This table covers 13 point defects in crystals that contain nitrogen. For each, the substitution energy, distance to the site's neighbours and change in volume per atom were computed with SevenNet-l3i5. SevenNet 0.13.0 was used.

| crystal | crystal structure | defect | substitution energy (eV) | mean distance to neighbours (Å) | change in volume (%) |
|---|---|---|---|---|---|
| TaNb2CN2 | P-6m2 | V-doped, cell of 24 atoms | 0.653 | 2.242 | -1.405 |
| Zr3HfCN3 | R3m | Ta-doped, cell of 32 atoms | 1.007 | 2.299 | -0.973 |
| Zr3SiGe2N8 | Imm2 | Nb-doped, cell of 28 atoms | 1.222 | 2.138 | -0.972 |
| Zr2CN | P4/mmm | O-doped, cell of 32 atoms | -3.605 | 2.400 | -0.453 |
| Ti4C3N | R-3m | O-doped, cell of 32 atoms | -2.088 | 2.207 | 0.023 |
| Al3AsN2 | Imm2 | Ge-doped, cell of 30 atoms | 1.109 | 2.444 | 0.103 |
| ZrHf2Ta3N6 | P3m1 | O-doped, cell of 48 atoms | -0.684 | 2.334 | 0.206 |
| InAlN2 | Cm | C-doped, +1% biaxial strain in the (10-10) plane, cell of 32 atoms | 3.027 | 2.069 | 0.544 |
| NbMoN2 | P-3m1 | W-doped, cell of 32 atoms | -1.265 | 2.082 | 0.568 |
| TiN | I4/mmm | Cl-doped, −1% biaxial strain in the (001) plane, cell of 32 atoms | 4.279 | 2.284 | 1.836 |
| Si3Ge3N8 | Pm | Sn-doped, cell of 28 atoms | 3.905 | 2.005 | 4.566 |
| Si2GeN4 | Imma | S-doped, cell of 28 atoms | 3.047 | 2.226 | 5.130 |
| Sc4In3N7 | C2/m | Se-doped, cell of 28 atoms | 2.013 | 2.572 | 5.568 |

- No clear tendency links the distance to the site's neighbours to the substitution energy in these data.
- For C-doped InAlN2, the distance to the site's neighbours is 2.069 Å, and for W-doped NbMoN2, 2.082 Å. These are nearly the same. The substitution energy values, 3.027 eV and -1.265 eV, are not.
- Of these crystals, 3 contain germanium. Their mean distance to the site's neighbours is 2.123 Å. For the others, it is 2.293 Å.
- The distance to the site's neighbours ranges from 2.005 Å for Sn-doped Si3Ge3N8 to 2.572 Å for Se-doped Sc4In3N7.

Only neutral defects are treated here. Their energies assume that atoms are exchanged with the pure elements.